## Calculated elastic constant C33 and density of crystals that contain carbon

I calculated the elastic constant C33 and density of 17 crystals that contain carbon with SevenNet-0, using SevenNet, and collected the results in the table below.

| crystal | structure | C33 (GPa) | density (g/cm³) |
|---|---|---|---|
| V2W3C5 | P-6m2 | 708.05 | 11.8 |
| NbMo2CN2 | P3m1 | 647.35 | 8.4 |
| ZrHf2CN2 | I4mm | 469.63 | 11.1 |
| TaSi4C5 | R3m | 391.96 | 5.3 |
| TaSi2C3 | P3m1 | 382.16 | 6.5 |
| TaNbC | P3m1 | 368.02 | 11.2 |
| ScHfC2 | R-3m | 356.08 | 8.0 |
| ZrSi3C4 | P3m1 | 354.91 | 3.9 |
| NbSiC2 | P6_3mc | 319.20 | 4.9 |
| Na2PtC2 | P-3m1 | 289.19 | 4.7 |
| Ti4V2CN | P-3m1 | 261.08 | 5.0 |
| Zr4Hf2P5C | P3m1 | 191.73 | 7.1 |
| ScNbInC | P6_3mc | 180.75 | 6.5 |
| GeSn6C5 | P3m1 | 150.23 | 6.5 |
| CuAsC2O6 | R-3 | 100.25 | 4.1 |
| Si6GeCO16 | P-4 | 86.97 | 2.5 |
| K5AuCS | R3m | 0.80 | 2.2 |

As a rule, the density is higher where the elastic constant C33 is higher, though not in every case. ZrSi3C4 has a higher elastic constant C33 than GeSn6C5 (354.91 GPa against 150.23 GPa), yet its density is lower (3.9 g/cm³ against 6.5 g/cm³). I see the same kind of exception for TaSi4C5 and Zr4Hf2P5C. With 391.96 GPa, TaSi4C5 has a higher elastic constant C33 than Zr4Hf2P5C with 191.73 GPa, but its density of 5.3 g/cm³ is lower than the 7.1 g/cm³ of Zr4Hf2P5C. Of all the crystals here, V2W3C5 has the highest elastic constant C33 (708.05 GPa) and K5AuCS the lowest elastic constant C33 (0.80 GPa).